Listed are 16 crystals of space group Im-3m that contain fluorine with their maximum atomic spin moment, lattice parameter a and formation energy, as calculated with PBE+U in VASP. Unlike the other quantities, the mean atomic mass is taken from the formula rather than calculated.

```json
[
  {"crystal": "Cs4NiCu3F12", "max. spin moment of an atom (μB)": 1.8, "a (Å)": 8.51, "mean atomic mass (u)": 50.45, "formation energy (eV/atom)": -2.342},
  {"crystal": "K4ZnNi3F12", "max. spin moment of an atom (μB)": 1.8, "a (Å)": 8.16, "mean atomic mass (u)": 31.29, "formation energy (eV/atom)": -2.710},
  {"crystal": "K4NiCu3F12", "max. spin moment of an atom (μB)": 1.8, "a (Å)": 8.16, "mean atomic mass (u)": 31.68, "formation energy (eV/atom)": -2.441},
  {"crystal": "K4Fe3NiF12", "max. spin moment of an atom (μB)": 3.8, "a (Å)": 8.32, "mean atomic mass (u)": 30.53, "formation energy (eV/atom)": -2.771},
  {"crystal": "Cr3BiF12", "max. spin moment of an atom (μB)": 2.9, "a (Å)": 8.14, "mean atomic mass (u)": 37.06, "formation energy (eV/atom)": -2.914},
  {"crystal": "Rb4ZnNi3F12", "max. spin moment of an atom (μB)": 1.8, "a (Å)": 8.29, "mean atomic mass (u)": 40.57, "formation energy (eV/atom)": -2.678},
  {"crystal": "Na4MgFe3F12", "max. spin moment of an atom (μB)": 3.8, "a (Å)": 8.16, "mean atomic mass (u)": 25.59, "formation energy (eV/atom)": -2.871},
  {"crystal": "Cs4MgCo3F12", "max. spin moment of an atom (μB)": 2.8, "a (Å)": 8.54, "mean atomic mass (u)": 48.04, "formation energy (eV/atom)": -2.777},
  {"crystal": "Na4ZnNi3F12", "max. spin moment of an atom (μB)": 1.8, "a (Å)": 8.00, "mean atomic mass (u)": 28.07, "formation energy (eV/atom)": -2.603},
  {"crystal": "Cs4Fe3NiF12", "max. spin moment of an atom (μB)": 3.8, "a (Å)": 8.62, "mean atomic mass (u)": 49.29, "formation energy (eV/atom)": -2.702},
  {"crystal": "Na4ZnFe3F12", "max. spin moment of an atom (μB)": 3.8, "a (Å)": 8.21, "mean atomic mass (u)": 27.64, "formation energy (eV/atom)": -2.681},
  {"crystal": "K4MgNi3F12", "max. spin moment of an atom (μB)": 1.8, "a (Å)": 8.12, "mean atomic mass (u)": 29.24, "formation energy (eV/atom)": -2.896},
  {"crystal": "Fe3SbF12", "max. spin moment of an atom (μB)": 4.4, "a (Å)": 8.07, "mean atomic mass (u)": 32.33, "formation energy (eV/atom)": -2.629},
  {"crystal": "Mn3PF12", "max. spin moment of an atom (μB)": 4.5, "a (Å)": 7.95, "mean atomic mass (u)": 26.49, "formation energy (eV/atom)": -2.902},
  {"crystal": "Fe3BiF12", "max. spin moment of an atom (μB)": 4.4, "a (Å)": 8.17, "mean atomic mass (u)": 37.78, "formation energy (eV/atom)": -2.647},
  {"crystal": "Mn3NF12", "max. spin moment of an atom (μB)": 3.9, "a (Å)": 7.64, "mean atomic mass (u)": 25.42, "formation energy (eV/atom)": -1.979}
]
```

The largest lattice parameter a, 8.62 Å, belongs to Cs4Fe3NiF12, the smallest, 7.64 Å, to Mn3NF12. A larger lattice parameter a tends to go with a higher mean atomic mass. The tendency does not hold for Na4ZnFe3F12 and Fe3SbF12: the lattice parameter a of Na4ZnFe3F12 is larger (8.21 Å against 8.07 Å), while its mean atomic mass is lower (27.64 u against 32.33 u). The lattice parameter a of K4Fe3NiF12 (8.32 Å) is close to that of Rb4ZnNi3F12 (8.29 Å), while the mean atomic mass is 30.53 u and 40.57 u respectively.